The table gives calculated values for 8 crystals that contain copper. It shows the Debye temperature, longitudinal speed of sound and elastic constant C44. We used PBEsol in the unnamed code for all of them.

```
crystal,structure,elastic Debye temperature (K),longitudinal speed of sound (km/s),C44 (GPa)
Cu2ZnSnS4,I-42m,319,5.08,42.72
Al4CuW,I4/mmm,459,6.16,80.54
Ce2CuO4,I4/mmm,422,5.74,40.55
Al4CuMo,I4/mmm,523,6.96,76.63
AlCuPt2,I4/mmm,331,4.75,102.94
AlCuPd2,I4/mmm,370,5.35,101.34
Ti3Cu2Mo,P-3m1,329,5.48,33.96
Y2CuO4,I4/mmm,479,6.41,29.64
```

Of all the crystals, Al4CuMo has the highest Debye temperature (523 K). Cu2ZnSnS4 has the lowest Debye temperature (319 K). The longitudinal speed of sound and the Debye temperature tend to rise together. A crystal with a higher longitudinal speed of sound usually has a higher Debye temperature too. Cu2ZnSnS4 and AlCuPt2 go against this trend. The longitudinal speed of sound of Cu2ZnSnS4 is higher (5.08 km/s against 4.75 km/s). But its Debye temperature is lower (319 K against 331 K).